The minimum optical phonon frequency and band gap of 6 crystals of three elements appear in the table that follows. They come from calculations with PBE+D3(BJ), carried out in VASP.

```
crystal           min. optical phonon at Γ (cm⁻¹)  band gap (eV)
Hg2TeSe (R3m)                                  17           0.00
Re2Se3S (P-6m2)                                17           0.00
ZrMoS4 (P-6m2)                                 27           0.00
Cs2BrCl (P4/mmm)                               37           4.64
GaInS2 (Pm)                                    52           1.05
SrHCl (P4/nmm)                                100           4.00
```

As a general tendency, where the minimum optical phonon frequency is higher, the band gap is larger too. Compare GaInS2 with Cs2BrCl. The minimum optical phonon frequency of GaInS2 is higher (52 cm⁻¹ against 37 cm⁻¹), while its band gap is smaller (1.05 eV against 4.64 eV). Averaged over the 3 crystals that contain sulfur, the band gap comes to 0.35 eV, compared with 2.88 eV for the rest. It is usual for band gaps from PBE+D3(BJ) to fall below the measured values.